The following table gives the formation energy, band gap and volume per atom of 16 crystals that contain phosphorus. The values are results of r2SCAN calculations carried out in VASP 6.6.1. Only the mean atomic mass is not a computed value. It is given by the formula of each crystal. The calculations cannot tell whether each of these crystals can be made, and a number of them are purely hypothetical.

| crystal | mean atomic mass (u) | formation energy (eV/atom) | band gap (eV) | volume per atom (Å³) |
|---|---|---|---|---|
| K2Pb3P (R-3m) | 121.8 | −0.197 | 0.0 | 31.40 |
| In4Sb2PN (R3m) | 93.5 | 0.019 | 0.0 | 27.47 |
| Y4Sb2AsP (P2/m) | 88.1 | −1.605 | 0.0 | 26.71 |
| In3AsP2 (I4/mmm) | 80.2 | −0.103 | 0.0 | 21.53 |
| In4AsP3 (I-42m) | 78.4 | −0.374 | 0.8 | 26.40 |
| InP (I4/mcm) | 72.9 | 0.228 | 0.0 | 20.98 |
| InCdPS (R3m) | 72.6 | −0.574 | 1.1 | 25.62 |
| Ga2InAs2P (I-4m2) | 72.5 | −0.419 | 0.8 | 23.66 |
| Al2Ga5Sb4P3 (R3m) | 70.2 | −0.308 | 0.0 | 25.14 |
| In2CdGeP4 (I-42m) | 67.3 | −0.261 | 1.1 | 24.08 |
| NaTaP2 (R-3m) | 66.5 | −0.630 | 0.0 | 19.20 |
| AlIn3P4 (Cmce) | 61.9 | −0.083 | 0.0 | 19.99 |
| Al2InAs2P (Imm2) | 58.3 | −0.554 | 1.7 | 23.72 |
| Al3B2As2P3 (R3m) | 34.5 | −0.313 | 0.8 | 17.79 |
| Al2GaP2N (Imm2) | 33.3 | −0.626 | 1.2 | 16.76 |
| Al2B3P5 (R3m) | 24.1 | −0.325 | 0.6 | 14.98 |

- The largest volume per atom belongs to K2Pb3P (31.40 Å³) and the smallest to Al2B3P5 (14.98 Å³).
- Sorting the table by volume per atom shows the mean atomic mass increasing for the most part.
- A departure from this is found for Al2Ga5Sb4P3 and In3AsP2. Although the volume per atom of Al2Ga5Sb4P3 is larger (25.14 Å³ versus 21.53 Å³), its mean atomic mass is lower (70.2 u versus 80.2 u).
- A further exception is In2CdGeP4: its volume per atom of 24.08 Å³ is larger than the 20.98 Å³ of InP, yet its mean atomic mass of 67.3 u is lower than the 72.9 u of InP.
- Dividing the table by whether the crystals contain aluminium gives a mean volume per atom of 19.73 Å³ for the 6 that do and 24.70 Å³ for those that do not.